The data set covers 8 crystals of space group Pmma that contain nitrogen. For each of them the table gives the lattice parameter c, lattice parameter b and density, calculated with rev-vdW-DF2 in VASP.

```
crystal   c (Å)   b (Å)  density (g/cm³)
InAlN2   5.9105  3.2803             4.16
BSbN2    5.8682  2.8250             5.22
ScBN2    5.8267  2.8449             3.48
InBN2    5.5713  2.8445             5.04
GaAlN2   5.5062  3.1513             3.33
GaBN2    5.0776  2.7782             3.79
AlBN2    5.0134  2.7553             2.34
AlPN2    4.9753  3.3120             3.05
```

In this table I see no clear relation between the lattice parameter b and the lattice parameter c.